This table covers 7 films with (11-20) faces that contain sulfur. The band gap, surface energy and electron affinity shown for each were calculated with PBEsol, with SIESTA 5.4.2 as the code.

| crystal | crystal structure | film | band gap (eV) | surface energy (J/m²) | electron affinity (eV) |
|---|---|---|---|---|---|
| MgCd2S3(11-20) | P3m1 | 4.1 Å | 2.8 | 0.5 | 3.5 |
| Mg4TeS3(11-20) | P3m1 | 6.2 Å | 2.8 | 0.5 | 2.8 |
| Cd2SeS(11-20) | P3m1 | 4.2 Å | 2.6 | 0.4 | 3.4 |
| Mg2Zn3S5(11-20) | R3m | 7.7 Å | 3.1 | 0.6 | 3.1 |
| CdHgTeS(11-20) | P3m1 | 8.7 Å | 1.2 | 0.2 | 4.3 |
| CdHgS2(11-20) | R3m | 6.2 Å | 1.5 | 0.5 | 4.0 |
| KYS2(11-20) | R-3m | 4.1 Å | 3.1 | 0.6 | 1.9 |

Broadly speaking, the crystals whose band gap is larger are the ones whose electron affinity is smaller. The trend does not hold for MgCd2S3(11-20) and Cd2SeS(11-20). The band gap is 2.8 eV for MgCd2S3(11-20) and 2.6 eV for Cd2SeS(11-20), while the electron affinity is 3.5 eV for MgCd2S3(11-20), which is larger than the 3.4 eV of Cd2SeS(11-20).